## Results for crystals that contain calcium: formation energy, Fermi velocity and volume per atom

The following table gives the formation energy, Fermi velocity and volume per atom for 12 crystals that contain calcium. The values are results of optB88-vdW calculations run in CP2K.

| crystal | structure | formation energy (eV/atom) | mean Fermi velocity (×10⁵ m/s) | volume per atom (Å³) |
|---|---|---|---|---|
| CaLa2Ti | P-3m1 | 0.2989 | 2.20 | 33.1 |
| CaHg | CsCl type | -0.6017 | 7.28 | 26.9 |
| CaGe2 | I4/mmm | -0.2824 | 5.37 | 25.5 |
| CaLa2Hf | P-3m1 | 0.1972 | 2.65 | 34.0 |
| CaTl | CsCl type | -0.4998 | 9.13 | 28.8 |
| CaLa2Sc | P-3m1 | 0.0921 | 1.89 | 35.2 |
| CaCdPt2 | Heusler | -0.6145 | 6.61 | 19.3 |
| CaCd | CsCl type | -0.4189 | 6.77 | 27.7 |
| CaCdAu2 | Heusler | -0.6367 | 9.06 | 21.5 |
| CaLa2Zr | P-3m1 | 0.1709 | 2.60 | 34.3 |
| CaCdPd2 | Heusler | -0.6157 | 7.05 | 19.4 |
| CaSi2 | I4/mmm | 0.0090 | 6.08 | 24.1 |

Of all crystals listed, CaLa2Ti shows the highest formation energy (0.2989 eV/atom). At the other end of the range stands CaCdAu2, with -0.6367 eV/atom. The data suggest an inverse link between Fermi velocity and formation energy, in the sense that a lower formation energy is mostly found together with a higher Fermi velocity. A counterexample is provided by CaTl and CaCdPd2. The former has the higher Fermi velocity, 9.13 ×10⁵ m/s as opposed to 7.05 ×10⁵ m/s, but the higher formation energy, -0.4998 eV/atom as opposed to -0.6157 eV/atom. Separating out the 4 crystals that contain lanthanum gives a mean formation energy of 0.1898 eV/atom for this subset and -0.4576 eV/atom for the others. Along the series CaLa2Ti 0.2989 eV/atom, CaLa2Zr 0.1709 eV/atom, CaLa2Hf 0.1972 eV/atom, in which a single element is replaced by the next one down its group, the formation energy does not change monotonically.